On the density, formation energy and bulk modulus of crystals that contain copper

Each of the 17 crystals that contain copper in the table has been treated with PBE in VASP, and the density, formation energy and bulk modulus given there are the results of these calculations. Volumes from PBE tend to be slightly larger than measured ones, which makes the densities slightly too low.

```
crystal,density (g/cm³),formation energy (eV/atom),bulk modulus (GPa)
AlInCu2O4 (C2/m),5.64,-1.5514,139
Na3CuCl4 (P-43m),2.09,-1.4171,22
Na3CuBr4 (P-43m),2.89,-1.2582,18
Na3CuI4 (P-43m),3.27,-1.0346,14
LiCuHgI4 (P222),5.03,-0.6388,13
VCu3SeS3 (R3m),4.19,-0.5862,40
CeCuSiH (P-3m1),6.42,-0.5523,93
CuSbSO (R3m),5.47,-0.5207,71
InCu3O2 (R-3m),5.61,-0.4610,47
CeCuSnH (P-3m1),7.49,-0.4583,76
CuAgCl2 (R3m),4.33,-0.4230,36
Cu3AgCl4 (P-43m),4.21,-0.4151,43
Cu4SO (P-43m),5.09,-0.2635,85
NaCuAs (P6_3/mmc),4.26,-0.2159,41
ZnCu (CsCl type),8.18,-0.0838,114
Zn2CuAg (P4/mmm),8.59,-0.0617,101
SrCuN (P6_3/mmc),5.84,-0.0578,83
```

Of the crystals listed, AlInCu2O4 has the highest bulk modulus, at 139 GPa, and LiCuHgI4 the lowest, at 13 GPa. Crystals with a higher bulk modulus tend to have a higher density as well. The tendency is not without exceptions. Thus VCu3SeS3 has a higher bulk modulus than LiCuHgI4 (40 GPa against 13 GPa), yet its density is lower: 4.19 g/cm³ compared with 5.03 g/cm³. Averaged over the 4 crystals that contain sodium, the bulk modulus is 24 GPa, whereas the others average 72 GPa. Down the group, the bulk modulus declines without interruption: Na3CuCl4 22 GPa, Na3CuBr4 18 GPa, Na3CuI4 14 GPa.